Calculations with PBEsol in VASP 6.6.1 gave the elastic constant C11 and lattice parameter a of 9 crystals of space group P4mm that contain phosphorus, which are collected in the table. It should be recorded that calculations of this type do not settle whether the crystals can be made, and some have not been made.

\begin{tabular}{lrr}
\hline
crystal & C11 (GPa) & a (Å) \\
\hline
Na2Mg2SbP & 75.02 & 4.45 \\
K2Mg2SbP & 65.06 & 4.60 \\
Cs2Mg2SbP & 54.72 & 4.69 \\
BaPd2GeP & 151.37 & 4.35 \\
BaCd2AsP & 87.85 & 4.45 \\
BaPd2SbP & 140.05 & 4.33 \\
GaInSbP & 65.76 & 3.67 \\
BaCa2AsP & 55.21 & 4.98 \\
Rb2Mg2SbP & 60.30 & 4.66 \\
\hline
\end{tabular}

As a tendency, the crystals whose lattice parameter a is larger show a lower elastic constant C11. One departure from this concerns BaPd2GeP and GaInSbP. Although the lattice parameter a of BaPd2GeP is larger, at 4.35 Å against 3.67 Å, its elastic constant C11 is higher, at 151.37 GPa against 65.76 GPa. The series Na2Mg2SbP 75.02 GPa, K2Mg2SbP 65.06 GPa, Rb2Mg2SbP 60.30 GPa, Cs2Mg2SbP 54.72 GPa replaces one element by the next heavier member of its group each time. The elastic constant C11 decreases at every step. Of all entries, BaPd2GeP has the highest elastic constant C11 (151.37 GPa) and Cs2Mg2SbP the lowest (54.72 GPa). The mean elastic constant C11 is 108.62 GPa among the 4 crystals that contain barium and 64.17 GPa among the remainder.